**Calculated formation energy and band gap of crystals that contain cadmium**

Using SIESTA with PBE, we calculated the formation energy and band gap of 16 crystals that contain cadmium. The results are tabulated here. The mean atomic mass is not a calculated result but follows from the formula.

```
crystal             mean atomic mass (u)  formation energy (eV/atom)  band gap (eV)
CaLa4CdSe8 (I-4)                    95.7                      -1.846           1.31
Zn3Cd5Se8 (Cm)                      86.9                      -0.624           0.68
Ti2CdGeO6 (R3)                      37.7                      -2.271           1.38
AlCd3 (P-6m2)                       91.1                       0.057           0.00
ZnCdGe2O4 (Cm)                      48.4                      -1.125           1.06
ZnCdO2 (P4/mmm)                     52.4                      -1.179           0.00
CdHgS2 (P4/mmm)                     94.3                      -0.370           0.00
MgCd2MoO6 (I4/m)                    44.1                      -1.752           1.78
Al13CdCo2 (Amm2)                    36.3                       0.006           0.00
Cd5HgTe6 (P3m1)                    127.4                      -0.377           0.37
CdSiO3 (Cm)                         37.7                      -1.715           0.00
Zn3Cd2O5 (Imm2)                     50.1                      -1.305           0.24
Cd2SeS (P-4m2)                      84.0                      -0.646           0.81
Mg2Cd3O5 (R3m)                      46.6                      -1.648           0.42
CdAs (zinc blende)                  93.7                       0.222           0.00
Cd2TeSe (P-3m1)                    107.8                      -0.385           0.00
```

The data show a tendency for formation energy to be lower where band gap is larger. For Zn3Cd5Se8 and CdSiO3, the trend is reversed: 0.68 eV against 0.00 eV in band gap, but -0.624 eV/atom against -1.715 eV/atom in formation energy, so the formation energy of Zn3Cd5Se8 is higher. An additional deviation involves Cd5HgTe6 and ZnCdO2. Despite a larger band gap of 0.37 eV against 0.00 eV for ZnCdO2, Cd5HgTe6 has a formation energy of -0.377 eV/atom, which is higher than the value of -1.179 eV/atom for ZnCdO2.